Band gap and volume per atom of crystals of space group P3m1

This table lists the band gap and volume per atom of 8 crystals of space group P3m1, which I calculated with r2SCAN+D3(BJ) in VASP 6.6.1. Note on the mean atomic mass: it is derived from the formula, not from the calculations.

```
crystal      mean atomic mass (u)  band gap (eV)  volume per atom (Å³)
B8P3N5                       15.6           0.00                10.356
Ga3AsP2                      57.7           1.67                20.764
Cu2AsCl                      59.4           0.00                16.701
SnSeO                        71.2           0.00                17.980
Ga3InSe4                     80.0           1.12                25.637
Ga8Te4Se3S                   83.6           0.56                26.937
TaW3SeS7                     86.3           0.00                18.587
Bi5SbTe5Se4                 141.4           0.57                31.797
```

Most crystals with a larger band gap also come out with a larger volume per atom. Ga3AsP2 has a larger band gap than Ga8Te4Se3S (1.67 eV against 0.56 eV), yet its volume per atom is smaller (20.764 Å³ against 26.937 Å³). Of the crystals in the table, 3 contain gallium. Their mean band gap is 1.12 eV, while the others average 0.11 eV.